# Crystals of space group Pm-3m that contain carbon: lattice parameter a, density, shear modulus and bulk modulus

The table lists 8 crystals of space group Pm-3m that contain carbon together with their lattice parameter a, density, shear modulus and bulk modulus, as calculated with MACE-MPA-0 in MACE.

| crystal | a (Å) | density (g/cm³) | shear modulus (GPa) | bulk modulus (GPa) |
|---|---|---|---|---|
| HfTa3C4 | 4.508 | 13.946 | 229 | 354 |
| Ta4SiC3 | 4.626 | 13.215 | 189 | 310 |
| TaMo3C4 | 4.404 | 10.046 | 152 | 360 |
| V3WC4 | 4.221 | 8.492 | 172 | 360 |
| Nb4CN3 | 4.459 | 7.973 | 82 | 319 |
| Fe4C | 3.765 | 7.323 | 104 | 231 |
| Cr4CN3 | 4.034 | 6.629 | 101 | 215 |
| Si3GeC4 | 4.188 | 4.633 | 162 | 177 |

On the whole, the density follows the lattice parameter a upward, although some crystals may not fit the trend. The trend does not hold for Si3GeC4 compared with Fe4C. With 4.188 Å against 3.765 Å, Si3GeC4 has the larger lattice parameter a, but its density of 4.633 g/cm³ is lower than that of Fe4C, which is 7.323 g/cm³.